# Table of effective electron mass, effective hole mass and minimum direct gap for crystals that contain silicon

Calculations with WC in SIESTA gave the effective electron mass, effective hole mass and minimum direct gap of 9 crystals that contain silicon, which are listed in the table. All crystal structures came from an earlier relaxation with r2SCAN.

| crystal | structure | electron mass (mₑ) | hole mass (mₑ) | minimum direct gap (eV) |
|---|---|---|---|---|
| HfSi4GeN8 | Pm | 0.817 | 1.19 | 2.877 |
| Si5GeN8 | Cc | 0.685 | 1.38 | 4.338 |
| KScSiO4 | P6_3 | 0.541 | 2.67 | 4.522 |
| KAlSiO4 | P6_3 | 0.486 | 1.89 | 4.800 |
| Si4GeSnN8 | Pm | 0.450 | 1.27 | 2.994 |
| HfSiSn2O8 | Cmmm | 0.289 | 1.85 | 2.030 |
| SiGeSn2O8 | Cmmm | 0.232 | 1.38 | 1.309 |
| SiPbO3 | Amm2 | 0.219 | 0.34 | 1.308 |
| NbRhSi | half-Heusler | 0.174 | 0.39 | 0.756 |

The effective electron mass ranged from 0.174 mₑ for NbRhSi to 0.817 mₑ for HfSi4GeN8. A larger minimum direct gap tended to go with a larger effective electron mass in this table.

KAlSiO4 and HfSi4GeN8 did not fit this. The minimum direct gap of KAlSiO4 was larger (4.800 eV against 2.877 eV), but its effective electron mass, 0.486 mₑ, was smaller than the 0.817 mₑ of HfSi4GeN8. Of the crystals in the table, 3 contain nitrogen. Their mean effective electron mass was 0.651 mₑ, against 0.324 mₑ for the others.